**Crystals that contain palladium compared by minimum direct gap and mean nearest-neighbour distance**

Tabulated are calculated minimum direct gap and mean nearest-neighbour distance (r2SCAN, VASP) for 11 crystals that contain palladium.

| crystal | structure | minimum direct gap (eV) | mean nearest-neighbour distance (Å) |
|---|---|---|---|
| Cs2PdI6 | Fm-3m | 0.21 | 3.016 |
| PdSb2 | C2/c | 0.42 | 2.610 |
| CsRbPdBr5Cl | Imm2 | 0.83 | 2.732 |
| Nb2Pd3S8 | Pbam | 0.97 | 2.361 |
| Na2PdBr3Cl | Amm2 | 1.00 | 2.555 |
| TiPdSn | half-Heusler | 1.29 | 2.674 |
| Rb2PdCl6 | Fm-3m | 1.45 | 2.594 |
| Ba4PdO6 | R-3c | 1.62 | 2.309 |
| BaPdO3 | P6_3/mmc | 2.01 | 2.184 |
| Ba3PdO4 | I4/mmm | 2.50 | 2.306 |
| K2PdH4 | I4/mmm | 3.03 | 1.987 |

A larger minimum direct gap tends to go with a smaller mean nearest-neighbour distance. An exception is TiPdSn: its minimum direct gap is larger than that of Nb2Pd3S8 (1.29 eV against 0.97 eV), yet its mean nearest-neighbour distance is larger (2.674 Å against 2.361 Å).